For this exercise we calculated the density and elastic constant C11 of 7 crystals of space group R-3m with rev-vdW-DF2, using VASP, and collected the results in the table.

| crystal | density (g/cm³) | C11 (GPa) |
|---|---|---|
| NiBr2 | 5.2 | 84.36 |
| CoCl2 | 3.6 | 63.97 |
| MnBr2 | 4.5 | 57.09 |
| P2Te2Se | 5.4 | 114.44 |
| MgGa2Se4 | 4.6 | 81.77 |
| As3P | 5.1 | 132.74 |
| Sb4Se3 | 6.1 | 85.49 |

Crystals with a higher elastic constant C11 mostly have a higher density as well, although this is a tendency rather than a strict rule. The tendency does not hold for As3P and Sb4Se3. The elastic constant C11 of As3P is higher, 132.74 GPa against 85.49 GPa, but its density, 5.1 g/cm³, is lower than that of Sb4Se3, 6.1 g/cm³. Of the crystals in the table, Sb4Se3 has the highest density, 6.1 g/cm³, and CoCl2 has the lowest, 3.6 g/cm³.